The following table gathers calculated values of the elastic constant C33, transverse speed of sound and density for 9 crystals that contain nitrogen. All of them come from AM05 calculations carried out in SIESTA 5.4.2.

| crystal | C33 (GPa) | transverse speed of sound (km/s) | density (g/cm³) |
|---|---|---|---|
| KLaBrN (R3m) | 70.3 | 2.2 | 4.46 |
| YGaN2 (P-4m2) | 164.9 | 2.5 | 5.29 |
| MgSnN2 (R3m) | 215.2 | 3.2 | 4.91 |
| MgGeN2 (R3m) | 289.4 | 3.9 | 4.23 |
| GaN (wurtzite) | 369.6 | 4.1 | 6.04 |
| WN2 (P6_3/mmc) | 1011.0 | 4.4 | 12.41 |
| YAlN2 (R-3m) | 411.8 | 4.5 | 5.26 |
| MoN2 (P6_3/mmc) | 985.3 | 5.4 | 7.35 |
| NbN (I4_1md) | 660.4 | 5.5 | 8.32 |

Of the crystals in the table, WN2 has the highest elastic constant C33, at 1011.0 GPa, and KLaBrN the lowest, at 70.3 GPa. As a rule, crystals with a higher transverse speed of sound also tend to have a higher elastic constant C33, though the tendency is not strict. Compare NbN with WN2. Although NbN has the higher transverse speed of sound (5.5 km/s versus 4.4 km/s), its elastic constant C33 of 660.4 GPa is lower than that of WN2, which is 1011.0 GPa.